### Computed values of density and degree of spin polarisation near the Fermi level for crystals that contain nickel

The table below contains 15 crystals that contain nickel, together with their density and degree of spin polarisation near the Fermi level as calculated in VASP 6.6.1 with PBEsol.

```
crystal            density (g/cm³)  degree of spin polarisation (%)
Mn2Ni4PdPt (Pmm2)             11.1                            10.69
ZrNi5 (F-43m)                  8.9                            13.50
Fe2Ni (C2/m)                   9.1                            13.63
CoNiMo6 (Pm-3)                10.2                            14.61
InNi3Au3Sn (Pmm2)             12.5                            22.27
Fe2NiPt (P4/mmm)              12.5                            27.35
Fe3Ni3Sn2 (P-6m2)              9.4                            43.44
NiCu (P2/m)                    9.4                            46.27
Sr3Ni2O5 (Immm)                5.7                            56.76
AlCo2Ni (C2/m)                 7.7                            58.86
Mn3Ni3AsP2 (P-6)               7.7                            60.94
Ni2PdPt (I-4m2)               13.7                            63.14
Co3Ni2 (C2/m)                  9.4                            67.93
AlFeNiRh (Pmmm)                8.2                            68.90
NiPd (I4_1/amd)               10.9                            78.54
```

Knowing the degree of spin polarisation near the Fermi level of a crystal in this table gives no clear indication of its density. The highest degree of spin polarisation near the Fermi level in the table belongs to NiPd, at 78.54 %, and the lowest to Mn2Ni4PdPt, at 10.69 %.